Minimum optical phonon frequency, Young's modulus and elastic constant C12: values for crystals that contain cobalt

Calculations with PBEsol in GPAW 26.7.0 supplied the minimum optical phonon frequency, Young's modulus and elastic constant C12 shown below for 8 crystals that contain cobalt.

| crystal | min. optical phonon at Γ (cm⁻¹) | Young's modulus (GPa) | C12 (GPa) |
|---|---|---|---|
| CoAg (P4/nmm) | 94 | 147.1 | 83 |
| Al3Co (P4/mmm) | 100 | 93.3 | 71 |
| LuCoCuP2 (I-4m2) | 128 | 206.9 | 82 |
| NbCoPb (half-Heusler) | 183 | 178.6 | 97 |
| TiCoBi (half-Heusler) | 208 | 162.1 | 84 |
| NbMnAlCo (F-43m) | 221 | 299.9 | 140 |
| TiInFeCo (F-43m) | 230 | 247.6 | 136 |
| TiCoAs (half-Heusler) | 260 | 248.7 | 120 |

- In this table the highest elastic constant C12 belongs to NbMnAlCo (140 GPa) and the lowest to Al3Co (71 GPa).
- Crystals with a higher elastic constant C12 tend to have a higher Young's modulus as well, although the relation is not strict.
- Compared with LuCoCuP2, TiCoBi has the higher elastic constant C12 (84 GPa against 82 GPa) and yet the lower Young's modulus (162.1 GPa against 206.9 GPa).

These calculations say nothing about whether each crystal can be prepared, and some of them exist only on paper.